Memo on band gap, volume per atom and density of crystals that contain magnesium

The table below lists the band gap, volume per atom and density of 11 crystals that contain magnesium, which I calculated with r2SCAN+D4 in the unnamed code. Mean atomic masses are taken from the formulas, not from the calculations. Whether all of these crystals can actually be made is not something these calculations show. Some of them exist only on paper.

\begin{tabular}{lrrrr}
\hline
crystal & band gap (eV) & volume per atom (Å³) & mean atomic mass (u) & density (g/cm³) \\
\hline
Mg5CdAs4 (P-42m) & 0.67 & 23.5 & 53.4 & 3.8 \\
MgZn3Cd2O6 (P31m) & 1.14 & 13.1 & 45.1 & 5.7 \\
MgF2 (rutile) & 8.12 & 10.8 & 20.8 & 3.2 \\
Mg3Zn2CdTe6 (P31m) & 1.89 & 31.8 & 90.1 & 4.7 \\
Li2MgSiS4 (Pmn2\_1) & 3.81 & 19.9 & 24.3 & 2.0 \\
Mg2Zn3SeS4 (I-4m2) & 3.01 & 21.2 & 45.2 & 3.5 \\
Mg5ZnSe6 (R3) & 3.08 & 25.4 & 55.1 & 3.6 \\
MgZn4CdSe6 (P3m1) & 1.73 & 24.0 & 72.7 & 5.0 \\
Mg2AlInO5 (P6\_3/mmc) & 3.31 & 11.2 & 30.0 & 4.4 \\
Mg2Cd3Se5 (I-4m2) & 1.83 & 27.5 & 78.1 & 4.7 \\
Mg2CdHg2Te5 (C222) & 1.05 & 34.3 & 120.0 & 5.8 \\
\hline
\end{tabular}

- I find the largest band gap for MgF2, 8.12 eV, and the smallest band gap for Mg5CdAs4, 0.67 eV.
- Crystals with a larger band gap tend to have a lower density, though not in every case.
- I find that MgZn4CdSe6 and Mg5CdAs4 break the tendency. MgZn4CdSe6 has the larger band gap (1.73 eV to 0.67 eV), while its density, 5.0 g/cm³, is higher than that of Mg5CdAs4, 3.8 g/cm³.
- Mg2AlInO5 and Mg2Zn3SeS4 do not follow the tendency either. With 3.31 eV against 3.01 eV, Mg2AlInO5 has the larger band gap, but its density is higher, at 4.4 g/cm³ compared with 3.5 g/cm³ for Mg2Zn3SeS4.
- Averaged over the 6 crystals that contain cadmium, the band gap is 1.39 eV, against 4.27 eV for the rest.